## Computed defect formation energy and gap between filled and empty levels in point defects in crystals that contain zinc

The table lists 16 point defects in crystals that contain zinc with their defect formation energy and gap between filled and empty levels, all calculated with PBEsol in Quantum ESPRESSO 7.5.

```
crystal      crystal structure                                                      defect  defect formation energy (eV)  gap between filled and empty levels (eV)
Zn2SiO4                  I-42d                            H interstitial, cell of 29 atoms                           1.7                                     0.000
MgZn2Cd3O6                P3m1                         Cd-on-Mg antisite, cell of 48 atoms                           3.2                                     0.000
Zn4CdTeSe4                 R3m                           Li interstitial, cell of 31 atoms                           0.0                                     0.000
ZnCdHgSe3                 Imm2                                Zn vacancy, cell of 29 atoms                           2.9                                     0.000
Zn3BeO4                  I-42m                  Zn vacancy (site 1 of 2), cell of 31 atoms                           5.0                                     0.208
CdZnS2                     R3m  Zn-on-S antisite (next to 3 Cd and 1 Zn), cell of 28 atoms                           3.9                                     0.408
ZnHgS2                    P3m1                            S interstitial, cell of 37 atoms                           1.2                                     0.506
MgZnGe2O6                   R3                           Mg interstitial, cell of 41 atoms                           2.0                                     0.614
Zn4CdO5                    R3m                   O vacancy (site 4 of 5), cell of 29 atoms                           3.9                                     0.624
Mg2Zn4Te3S3               P3m1            S-on-Te antisite (site 2 of 3), cell of 36 atoms                          −0.9                                     0.733
MgZnCdO3                  P3m1         O vacancy (next to 3 Cd and 3 Zn), cell of 23 atoms                           3.3                                     0.897
Zn4SeS3                   P3m1                                Se vacancy, cell of 31 atoms                           3.3                                     1.322
MgZn5O6                     R3                   O vacancy (site 4 of 4), cell of 23 atoms                           4.3                                     1.451
MgZnO2                    P3m1           Mg-on-Zn antisite (site 1 of 2), cell of 32 atoms                          −2.4                                     1.748
Zn2Al3GaO8                  Cm           Ga-on-Al antisite (site 1 of 3), cell of 28 atoms                           2.5                                     2.167
Mg4ZnO5                   R-3m           Zn-on-Mg antisite (site 2 of 2), cell of 40 atoms                           2.8                                     3.300
```

In this table the gap between filled and empty levels and the defect formation energy show no clear relation. No crystal here has a defect formation energy above that of the Zn vacancy in Zn3BeO4, which is 5.0 eV, and none has one below that of the Mg-on-Zn antisite in MgZnO2, which is −2.4 eV.

For these energies, the defects are taken as neutral and the atoms are exchanged with the pure elements.